### Formation energy and bulk modulus across crystals of space group Pmmm

For 7 crystals of space group Pmmm, the formation energy and bulk modulus given here were computed with PBE, using SIESTA 5.4.2.

\begin{tabular}{lrr}
\hline
crystal & formation energy (eV/atom) & bulk modulus (GPa) \\
\hline
NiPtW2 & -0.06 & 290.0 \\
TaCoRhRu & -0.32 & 261.9 \\
TiNbW2O8 & -2.32 & 249.4 \\
InNiAu2 & 0.00 & 142.4 \\
TiTaAl2 & -0.33 & 137.0 \\
InAu2Pd & -0.28 & 135.2 \\
Ti2ZnSn & -0.24 & 106.3 \\
\hline
\end{tabular}

Plotted against each other, the bulk modulus and the formation energy of these crystals scatter without a clear trend. No crystal here exceeds NiPtW2 in bulk modulus, and none falls below Ti2ZnSn, whose value of 106.3 GPa compares with 290.0 GPa for NiPtW2.